**Calculated values of minimum direct gaps for crystals of three elements**

Using GPAW with rSCAN, the minimum direct gaps were calculated for 10 crystals of three elements, and the table below presents them side by side. The structures used here were not relaxed with the same method but had been relaxed beforehand with PBEsol. The mean atomic mass given in the table is not a result of the calculations but follows directly from the chemical formula.

```
crystal  structure  minimum direct gap (eV)  mean atomic mass (u)
CsCuBr3     C222_1                    0.425                  87.2
In2AsP         R3m                    0.482                  83.9
GaCuSe2      I-42d                    0.513                  72.8
InBN2        P-4m2                    1.143                  38.4
LiGaS2       P-3m1                    2.462                  35.2
YNbO4        P-4m2                    2.524                  41.0
PbTiO3        Amm2                    2.564                  60.6
AlGa5N6       P3m1                    2.784                  38.3
NaAgBr2       R-3m                    2.862                  72.7
Na3BS3        C2/c                    3.019                  25.1
```

The minimum direct gap ranges from 0.425 eV for CsCuBr3 up to 3.019 eV for Na3BS3, so these two crystals mark the smallest and the largest minimum direct gap in the table. Crystals with a higher mean atomic mass tend to have a smaller minimum direct gap, although this is a tendency rather than a strict rule. Compare NaAgBr2 with LiGaS2: NaAgBr2 has the higher mean atomic mass, 72.7 u against 35.2 u, while its minimum direct gap of 2.862 eV is larger than the 2.462 eV of LiGaS2.